## Tabulated lattice parameter b, density and lattice parameter a of crystals of space group Immm that contain palladium

Calculations with PET-MAD-S 1.6 in UPET 0.3.1 provided the lattice parameter b, density and lattice parameter a of 7 crystals of space group Immm that contain palladium, which are listed in the table below.

| crystal | b (Å) | density (g/cm³) | a (Å) |
|---|---|---|---|
| Ag2PdO2 | 4.531 | 8.59 | 3.01 |
| Ba2PdO3 | 4.096 | 6.79 | 3.85 |
| Ag2Pd | 4.014 | 10.80 | 2.88 |
| Pd2Mo | 3.945 | 11.54 | 2.75 |
| AuPd2 | 3.909 | 14.28 | 2.87 |
| NbPd2 | 3.836 | 10.82 | 2.87 |
| VPd2 | 3.734 | 10.36 | 2.74 |

The largest lattice parameter a in the table belongs to Ba2PdO3 (3.85 Å), the smallest to VPd2 (2.74 Å). Crystals with a larger lattice parameter a tend to have a larger lattice parameter b as well. NbPd2 and Pd2Mo run against this tendency. NbPd2 has the larger lattice parameter a of the two (2.87 Å and 2.75 Å), while its lattice parameter b is smaller (3.836 Å and 3.945 Å).